We calculated the density, maximum zone-centre phonon frequency without LO shift and minimum optical phonon frequency of 8 crystals that contain hydrogen with PET-OMAD-S in UPET 0.3.1, and the results are listed below. Keep in mind that the mean atomic mass column is taken from the formula, not from the calculations.

| crystal | mean atomic mass (u) | density (g/cm³) | max. phonon at Γ, no LO shift (cm⁻¹) | min. optical phonon at Γ (cm⁻¹) |
|---|---|---|---|---|
| Na2HCl (P4/mbm) | 20.61 | 1.9 | 790 | -85.7 |
| InH2Cl (P6/mmm) | 38.07 | 4.2 | 825 | -51.2 |
| Li2HCl (P4/mbm) | 12.58 | 1.5 | 890 | -229.3 |
| CaScGeH (P-6m2) | 39.67 | 3.5 | 1108 | 94.1 |
| VH2 (fluorite) | 17.65 | 4.9 | 1391 | 1237.7 |
| SiTeH2 (P4/mmm) | 39.43 | 4.2 | 1438 | -50.4 |
| Y2H2C (I-4m2) | 38.37 | 3.0 | 1456 | 141.6 |
| KLiH2S2 (P-4m2) | 18.70 | 1.6 | 2536 | -244.8 |

No crystal here goes above the maximum zone-centre phonon frequency without LO shift of KLiH2S2, which is 2536 cm⁻¹, or below that of Na2HCl, which is 790 cm⁻¹. Sorting by maximum zone-centre phonon frequency without LO shift leaves the minimum optical phonon frequency scattered without a clear pattern.

A quick reminder about the phonon frequencies listed here: a negative entry marks an imaginary frequency, and that tells us the structure is not stable in this form.